### Volume per atom and formation energy across crystals that contain aluminium

What follows are the calculated volume per atom and formation energy of 11 crystals that contain aluminium. The method was PBEsol, and the program was VASP. The mean atomic mass is not a computed result. It follows directly from each formula.

```
crystal     structure  volume per atom (Å³)  formation energy (eV/atom)  mean atomic mass (u)
AlGa2InSb4       P222                  23.9                       0.019                 96.04
HfAlTlAs2       P-4m2                  26.1                      -0.158                111.94
AlCoGe           Imma                  14.4                      -0.309                 52.85
Al6CoNiRu       P-3m1                  15.3                      -0.330                 42.29
AlCoNiPt         Pmm2                  12.3                      -0.356                 84.92
AlAuS3             Cc                  19.4                      -0.440                 64.03
Al2Co            Fddd                  13.5                      -0.449                 37.63
Al4As3P            Pc                  22.3                      -0.466                 45.46
ScAl2BN4         P3m1                  10.3                      -1.167                 20.72
AlInO2           R-3m                  11.6                      -2.071                 43.45
Al2O3          I4/mmm                  11.9                      -2.988                 20.39
```

Of all the crystals here, AlGa2InSb4 has the highest formation energy, at 0.019 eV/atom. Al2O3 has the lowest, at -2.988 eV/atom. In most cases, the crystals with the higher mean atomic mass also show the higher formation energy. Compare AlCoNiPt with AlCoGe. The mean atomic mass is 84.92 u for AlCoNiPt and 52.85 u for AlCoGe. The formation energy is -0.356 eV/atom for AlCoNiPt and -0.309 eV/atom for AlCoGe. So AlCoNiPt has the higher mean atomic mass but the lower formation energy. The mean atomic mass barely separates ScAl2BN4 (20.72 u) from Al2O3 (20.39 u). The formation energy does, at -1.167 eV/atom and -2.988 eV/atom.